Listed below are 7 crystals that contain germanium with their band gap, effective electron mass and effective hole mass, as calculated with vdW-DF in SIESTA. Structural relaxation had been carried out earlier with a different method, PBEsol. Unlike the other columns, the mean atomic mass was derived from the formula rather than calculated.

```
crystal      structure  band gap (eV)  electron mass (mₑ)  hole mass (mₑ)  mean atomic mass (u)
Si3Ge3SnC           Cm            0.4                0.27            0.20                 54.11
SiGeSn2N4           Cm            0.8                0.29            0.62                 49.27
MgGe2SnN4           Cm            0.9                0.59            0.86                 43.04
ZrHf2Ge2O10        R3m            1.5                0.78            1.60                 50.23
MgCdGe2P4          I-4            1.5                0.15            0.27                 50.73
Zn2SiGeN4           Pc            3.1                0.28            1.09                 35.94
Mg2SiGeN4           Pc            3.7                0.31            1.71                 25.67
```

Of the crystals listed, Mg2SiGeN4 had the largest band gap, 3.7 eV, and Si3Ge3SnC had the smallest band gap, 0.4 eV. A larger effective hole mass mostly went together with a larger band gap.

An exception was MgGe2SnN4: its effective hole mass of 0.86 mₑ was larger than the 0.27 mₑ of MgCdGe2P4, yet its band gap, 0.9 eV, was smaller than that of MgCdGe2P4, 1.5 eV. For the 3 crystals that contain tin, the mean band gap came to 0.7 eV. The remaining crystals averaged 2.5 eV.